**Table of volume per atom and density for crystals that contain iodine**

For 14 crystals that contain iodine, the table gives the volume per atom and density as we calculate them with PET-OMat-S, using UPET. The mean atomic mass does not come from the calculations: it follows from the formula.

| crystal | volume per atom (Å³) | density (g/cm³) | mean atomic mass (u) |
|---|---|---|---|
| CuI (wurtzite) | 27.8 | 5.68 | 95.2 |
| SrLaI4 (C2/c) | 40.4 | 5.03 | 122.4 |
| Li2CuI3 (P-3m1) | 25.8 | 4.91 | 76.4 |
| MnGaSe2I (P2/m) | 28.0 | 4.85 | 81.9 |
| FeI3O9 (P6_3) | 15.7 | 4.73 | 44.7 |
| K2PtI3Br (Amm2) | 42.4 | 4.10 | 104.8 |
| KAs4IO6 (P6/mmm) | 19.9 | 3.91 | 46.8 |
| Li2CuTeS3I (Cm) | 24.1 | 3.69 | 53.5 |
| CsI (rock salt) | 60.7 | 3.55 | 129.9 |
| KCaI3 (P4/mbm) | 44.8 | 3.41 | 92.0 |
| KI (rock salt) | 46.4 | 2.97 | 83.0 |
| Li3ICl2 (I4/mmm) | 21.0 | 2.88 | 36.4 |
| Li6ICl5 (Cmmm) | 19.0 | 2.51 | 28.8 |
| Na3SI (R3m) | 30.2 | 2.51 | 45.6 |

Of all entries, CsI shows the largest volume per atom (60.7 Å³) and FeI3O9 the smallest volume per atom (15.7 Å³). As a tendency, the table pairs a larger volume per atom with a higher mean atomic mass. KI and SrLaI4 go against this tendency: KI has the larger volume per atom (46.4 Å³ against 40.4 Å³), yet its mean atomic mass is lower, 83.0 u against 122.4 u. Calculations of this kind do not show whether all of these crystals can be made, and some exist only on paper.